VASP 6.6.1 calculations with HSE06 gave the maximum gap near the Fermi level and maximum atomic spin moment of the 7 point defects in crystals that contain selenium set out in the table. Before these calculations, all structures were relaxed with r2SCAN+rVV10.

| crystal | crystal structure | defect | max. gap near the Fermi level (eV) | max. spin moment of an atom (μB) |
|---|---|---|---|---|
| W2Mo2TeSe7 | Cm | Mo-on-Se antisite (site 1 of 7), cell of 24 atoms | 0.945 | 2.1 |
| HfSe2 | CdI2 type | Mo-doped, cell of 27 atoms | 0.924 | 2.1 |
| WMo3Se8 | Pmm2 | Mo-on-Se antisite (site 4 of 4), cell of 24 atoms | 0.923 | 2.2 |
| WMo2Te4Se2 | P-6m2 | H interstitial, cell of 37 atoms | 0.705 | 0.5 |
| WMoSe4 | P-6m2 | Ga-doped, cell of 24 atoms | 0.524 | 0.1 |
| BiSb3Se6 | R3m | Si-doped, cell of 30 atoms | 0.344 | 0.2 |
| InSe | P-6m2 | Mo-doped, cell of 32 atoms | 0.286 | 2.4 |

Sorting by maximum atomic spin moment does not bring the maximum gap near the Fermi level into any recognisable order here. Maximum gap near the Fermi level runs from 0.286 eV for Mo-doped InSe up to 0.945 eV for the Mo-on-Se antisite in W2Mo2TeSe7.